### Computed density of states near the Fermi level and Fermi velocity in crystals of the NiAs type

For this exercise I calculated the density of states near the Fermi level and Fermi velocity of 12 crystals of the NiAs type with LDA, running FLEUR, and collected the results in the table below. The crystal structures come from an earlier relaxation with r2SCAN. Only the mean atomic mass is not a calculated result here. The formula determines it.

```
crystal  mean atomic mass (u)  DOS within 0.2 eV of the Fermi level (states/eV per atom)  mean Fermi velocity (×10⁵ m/s)
AuSn                      158                                                       0.33                            11.4
CuSn                       91                                                       0.32                            11.2
PtSn                      157                                                       0.38                             9.3
PtPb                      201                                                       0.51                             7.6
PtGe                      134                                                       0.46                             7.4
PtSb                      158                                                       0.48                             7.4
NiAs                       67                                                       0.56                             5.9
CoSb                       90                                                       0.66                             5.0
CoAs                       67                                                       0.66                             4.7
NbN                        53                                                       0.20                             4.4
TaN                        97                                                       0.17                             4.1
VN                         32                                                       0.52                             2.6
```

Take the series PtGe 0.46 states/eV per atom, PtSn 0.38 states/eV per atom, PtPb 0.51 states/eV per atom. One element goes down its group step by step, yet the density of states near the Fermi level does not change in one direction. Mean atomic mass does not follow density of states near the Fermi level here in any way I can make out.

A mean density of states near the Fermi level of 0.30 states/eV per atom holds for the 3 crystals that contain nitrogen, and one of 0.48 states/eV per atom for all others. The density of states near the Fermi level of PtPb (0.51 states/eV per atom) is close to that of VN (0.52 states/eV per atom). Their mean atomic masses, 201 u and 32 u, differ clearly.